Bulk modulus, band gap and lattice parameter a of crystals of space group P-3m1 that contain gallium

This table holds calculated bulk modulus, band gap and lattice parameter a of 8 crystals of space group P-3m1 that contain gallium. Method: PBE, program: CP2K.

```
crystal     bulk modulus (GPa)  band gap (eV)  a (Å)
ScGa2InO6               172.98           1.83  3.360
LuGa2InO6               166.51           1.50  3.431
ScGaAu2O4               138.58           0.00  3.158
GaInCu2O4               126.13           0.17  3.203
ScGaAu2S4                65.95           0.76  3.735
AlGaCu2Se4               54.99           0.37  3.835
ScGaAu2Se4               51.24           0.00  3.945
SrAl2Ga2                 42.54           0.00  4.244
```

The bulk modulus and the lattice parameter a tend to move in opposite directions: a higher bulk modulus mostly comes with a smaller lattice parameter a. An exception: ScGa2InO6 has a higher bulk modulus than ScGaAu2O4 (172.98 GPa against 138.58 GPa), while its lattice parameter a is larger (3.360 Å against 3.158 Å). LuGa2InO6 and GaInCu2O4 likewise go against the tendency. The bulk modulus of LuGa2InO6 is higher (166.51 GPa against 126.13 GPa), and still its lattice parameter a is larger (3.431 Å against 3.203 Å). ScGaAu2O4 138.58 GPa, ScGaAu2S4 65.95 GPa, ScGaAu2Se4 51.24 GPa: only one element changes, down the group, and the bulk modulus drops with each step.